**Calculated mean nearest-neighbour distance and minimum direct gap for films with (100) faces**

This table holds mean nearest-neighbour distance and minimum direct gap of 12 films with (100) faces. Each value is an r2SCAN result from VASP 6.6.1.

```
crystal	crystal structure	film	mean nearest-neighbour distance (Å)	minimum direct gap (eV)
Al2InSbAs2(100)	Imm2	10.5 Å	2.5138	1.217
AlGa2SbAs2(100)	I-4m2	8.2 Å	2.4755	1.111
MgCd2S3(100)	Pmn2_1	4.1 Å	2.4143	2.974
InCd2CuS4(100)	I-42m	8.5 Å	2.3897	1.470
AlInP2(100)	Pmn2_1	6.0 Å	2.3780	1.712
Li2GePbS4(100)	I-42m	9.7 Å	2.3651	2.354
Ga5As3P2(100)	Imm2	3.9 Å	2.3257	2.011
AlGa2N3(100)	Cmc2_1	14.2 Å	1.8857	2.772
Ta2ZnO6(100)	P4_2/mnm	4.7 Å	1.8714	3.877
GeO2(100)	rutile	11.1 Å	1.8546	2.795
SiO2(100)	P4_12_12	5.0 Å	1.6213	6.667
CO2(100)	P4_12_12	6.0 Å	1.2836	5.476
```

As a rule, where the mean nearest-neighbour distance is larger, the minimum direct gap is smaller. The tendency does not always hold. For MgCd2S3(100), the mean nearest-neighbour distance is larger than for Ga5As3P2(100) (2.4143 Å against 2.3257 Å), and still its minimum direct gap is larger (2.974 eV against 2.011 eV). 2.5138 Å for Al2InSbAs2(100) is the largest mean nearest-neighbour distance listed. The smallest is 1.2836 Å, for CO2(100).